### Calculated bulk modulus and volume per atom of crystals that contain phosphorus

Below are 6 crystals that contain phosphorus. The bulk modulus and volume per atom in the table come from r2SCAN+D4 calculations run in the unnamed plane-wave code. The mean atomic mass is given by the composition, so it does not come out of the calculations.

| crystal | structure | bulk modulus (GPa) | volume per atom (Å³) | mean atomic mass (u) |
|---|---|---|---|---|
| Al3BP4 | P-43m | 104.6 | 17.98 | 26.96 |
| GaAlP2 | Pmn2_1 | 91.4 | 20.21 | 39.66 |
| Al4AsP3 | Amm2 | 88.5 | 20.92 | 34.47 |
| Ga4AsP3 | Amm2 | 86.4 | 20.60 | 55.84 |
| In3AsP2 | I-4m2 | 66.5 | 26.38 | 80.22 |
| GaIn2Sb2P | P3m1 | 54.4 | 29.51 | 95.64 |

There is a tendency for the bulk modulus to be lower where the volume per atom is larger. Al4AsP3 and Ga4AsP3 go against this: the volume per atom of Al4AsP3 is larger (20.92 Å³ against 20.60 Å³), yet its bulk modulus is higher (88.5 GPa against 86.4 GPa). The extremes of the volume per atom are GaIn2Sb2P at 29.51 Å³ and Al3BP4 at 17.98 Å³. Averaged over the 3 entries that contain aluminium, the volume per atom is 19.70 Å³. The remaining crystals average 25.50 Å³.